### Maximum atomic spin moment and gap between filled and empty levels for a set of point defects in crystals that contain chlorine

The following table presents calculated values of the maximum atomic spin moment and gap between filled and empty levels for 6 point defects in crystals that contain chlorine. The calculations were performed in the unnamed plane-wave code with r2SCAN. The calculations were performed on crystal structures that had first been relaxed with PBE.

```
crystal       crystal structure                                                                                                     defect  max. spin moment of an atom (μB)  gap between filled and empty levels (eV)
CsCaCl3                    Cmmm                                        Lu-doped, −1.5% biaxial strain in the (110) plane, cell of 30 atoms                             0.227                                       0.0
PbSbClO2                   Cmcm                                                                                 Ga-doped, cell of 30 atoms                             0.196                                       1.2
LiAgCl2                  Pmn2_1                                  H interstitial, +0.5% biaxial strain in the (001) plane, cell of 33 atoms                             0.171                                       0.5
Cs2Rb2BrCl3                Pmm2  Cl vacancy (next to 2 Br, 4 Cl, 4 Cs and 4 Rb), +0.8% biaxial strain in the (100) plane, cell of 31 atoms                             0.019                                       0.6
Na4Li2MnCl8              I4/mmm                                                                 close pair of Br dopants, cell of 30 atoms                             4.465                                       3.7
BaSrCa2N2Cl2                R3m                                                                                 Se-doped, cell of 32 atoms                             0.299                                       0.0
```

For the crystals considered here, the gap between filled and empty levels and the maximum atomic spin moment vary largely independently of each other. The maximum atomic spin moment ranges from 0.019 μB for the Cl vacancy in Cs2Rb2BrCl3 to 4.465 μB for Na4Li2MnCl8 (close pair of Br dopants).